### Crystals of space group Pmm2 that contain arsenic: density, lattice parameter a and band gap

This table contains calculated values of the density, lattice parameter a and band gap for 10 crystals of space group Pmm2 that contain arsenic. The calculations were made with PBE in ABINIT 10.8.3.

| crystal | density (g/cm³) | a (Å) | band gap (eV) |
|---|---|---|---|
| Ca2Li2AsP | 2.65 | 4.05 | 0.257 |
| Ca3SbAs | 2.88 | 4.79 | 0.760 |
| Sr2Li2AsP | 3.48 | 4.30 | 0.669 |
| AlInAsP | 4.14 | 4.11 | 0.876 |
| Ba2Li2AsP | 4.14 | 4.48 | 0.680 |
| AlGaAsN | 4.65 | 3.53 | 0.000 |
| Ga3InAs3P | 4.93 | 4.10 | 0.168 |
| AlIn3As4 | 4.98 | 4.29 | 0.000 |
| GaSbAsN | 5.79 | 3.56 | 0.000 |
| GaInAsN | 5.83 | 3.60 | 0.000 |

The band gap mostly increases along with the lattice parameter a. AlIn3As4 does not follow this tendency. Compared with Ca2Li2AsP, it has the larger lattice parameter a (4.29 Å against 4.05 Å), but the smaller band gap (0.000 eV against 0.257 eV). Replacing one element by the next in its group gives the series Ca2Li2AsP 4.05 Å, Sr2Li2AsP 4.30 Å, Ba2Li2AsP 4.48 Å. The lattice parameter a increases throughout.